# Defect formation energy and maximum gap near the Fermi level for point defects in crystals that contain nickel

The values in the table are not measured but calculated: defect formation energy and maximum gap near the Fermi level for 8 point defects in crystals that contain nickel, obtained with r2SCAN in VASP 6.6.1.

| crystal | crystal structure | defect | defect formation energy (eV) | max. gap near the Fermi level (eV) |
|---|---|---|---|---|
| Zr3Ni3Sb4 | I-43d | Ni vacancy, cell of 39 atoms | 1.220 | 0.251 |
| ScNiSb | half-Heusler | Sb vacancy, cell of 47 atoms | 5.300 | 0.215 |
| Sc2Ni2BiSb | R3m | Sb-on-Sc antisite (10-fold site), cell of 24 atoms | 3.400 | 0.300 |
| Hf2NiPtGe2 | P-4m2 | Pt-on-Hf antisite, cell of 24 atoms | 4.319 | 0.457 |
| Mg6NiO8 | Fm-3m | Ni-on-Mg antisite, cell of 30 atoms | 3.687 | 1.133 |
| CsRbNi2Cl6 | P-6m2 | Cl vacancy (site 1 of 2), cell of 29 atoms | 2.625 | 1.110 |
| Na2NiO2 | Immm | Na-on-Ni antisite, cell of 35 atoms | 0.830 | 1.283 |
| KNiF3 | cubic perovskite | F vacancy, cell of 39 atoms | 5.749 | 1.531 |

The highest defect formation energy in the table is that of the F vacancy in KNiF3, at 5.749 eV. At the other end stands the Na-on-Ni antisite in Na2NiO2, with 0.830 eV. In this table, the defect formation energy and the maximum gap near the Fermi level show no clear relation. All defects here are neutral. Their energies refer to atoms exchanged with the pure elements.